This data set lists the maximum gap near the Fermi level, maximum shift of a host atom and outward shift of the neighbours of 8 point defects in crystals that contain silicon, all calculated with GFN1-xTB in tblite.

\begin{tabular}{lrrrrr}
\hline
crystal & crystal structure & defect & max. gap near the Fermi level (eV) & max. shift of a host atom (Å) & mean outward shift of neighbours (Å) \\
\hline
Si5SnC6 & P31m & C-on-Si antisite (site 2 of 2), cell of 36 atoms & 2.8 & 0.29 & -0.28 \\
SiC & Amm2 & C vacancy (next to 2 C), +3\% biaxial strain in the (001) plane, cell of 31 atoms & 0.8 & 0.28 & 0.27 \\
Si4SnC5 & P3m1 & C vacancy (site 2 of 5), cell of 39 atoms & 0.4 & 0.53 & -0.17 \\
Si3Ge2 & R3m & Si-on-Ge antisite (next to 4 Ge), cell of 40 atoms & 0.4 & 0.04 & -0.03 \\
Si2Ge & C2/m & Ge-on-Si antisite (site 4 of 4), cell of 24 atoms & 0.4 & 0.05 & 0.05 \\
SiGe2 & Imm2 & Si-on-Ge antisite (next to 4 Ge), cell of 30 atoms & 0.3 & 0.03 & -0.03 \\
SiGe & Pmc2\_1 & Ge-on-Si antisite (next to 3 Ge and 1 Si), cell of 24 atoms & 0.3 & 0.04 & 0.03 \\
SiGe3 & Cm & Si-on-Ge antisite (site 8 of 9), cell of 36 atoms & 0.3 & 0.03 & -0.03 \\
\hline
\end{tabular}

The outward shift of the neighbours is largest for the C vacancy in SiC, with 0.27 Å, and smallest for the C-on-Si antisite in Si5SnC6, with -0.28 Å. In this table, the outward shift of the neighbours and the maximum shift of a host atom show no clear relation to each other.